# Mean nearest-neighbour distance and formation energy of crystals of space group P4/mbm

I ran 12 crystals of space group P4/mbm through VASP at the LDA level. The table gives their mean nearest-neighbour distance and formation energy. The mean atomic mass only depends on the formula. It isn't one of the calculated values.

```
crystal    mean nearest-neighbour distance (Å)  mean atomic mass (u)  formation energy (eV/atom)
WSe3                                     2.292                105.19                      0.1687
Ta3Be2                                   2.338                112.17                     -0.1481
LuB4                                     1.852                 43.64                     -0.5658
LaB4                                     1.949                 36.43                     -0.5890
Ca2Au2Pb                                 2.900                136.26                     -0.7467
Hf3Si2                                   2.586                118.33                     -0.8678
SrSnO3                                   2.144                 50.87                     -2.6281
Sr2ZrRuO6                                2.100                 46.35                     -2.9616
LiTaO3                                   2.037                 47.18                     -2.9621
Sr2HfRuO6                                2.095                 55.08                     -3.0142
SrNbO3                                   2.128                 45.70                     -3.2923
SrHfO3                                   2.155                 62.82                     -3.8056
```

There is a rough trend. A larger mean nearest-neighbour distance mostly comes with a higher mean atomic mass. Compare SrNbO3 with LiTaO3. SrNbO3 has a larger mean nearest-neighbour distance (2.128 Å against 2.037 Å). Its mean atomic mass, though, is lower: 45.70 u against 47.18 u.